The following table gives mean nearest-neighbour distance and Fermi velocity for 8 crystals of four elements. The values were obtained with r2SCAN, as implemented in GPAW 26.7.0.

| crystal | mean nearest-neighbour distance (Å) | mean Fermi velocity (×10⁵ m/s) |
|---|---|---|
| TaAlCN (P3m1) | 1.9916 | 2.66 |
| ZrMoSiC (R3m) | 2.3006 | 3.04 |
| NbVSiC (R3m) | 2.2209 | 3.51 |
| NbMoSiC (R3m) | 2.2711 | 3.63 |
| NbAlRhRu (P4mm) | 2.6193 | 4.27 |
| OsPbAsP (P3m1) | 2.4174 | 4.63 |
| LiMgAuPd (F-43m) | 2.7503 | 8.83 |
| CuAgAuSn (P3m1) | 2.6020 | 9.43 |

As a tendency, the Fermi velocity is higher for the crystals with a larger mean nearest-neighbour distance. The tendency fails for ZrMoSiC and NbVSiC. Although ZrMoSiC has the larger mean nearest-neighbour distance, 2.3006 Å against 2.2209 Å, its Fermi velocity of 3.04 ×10⁵ m/s is lower than the 3.51 ×10⁵ m/s of NbVSiC.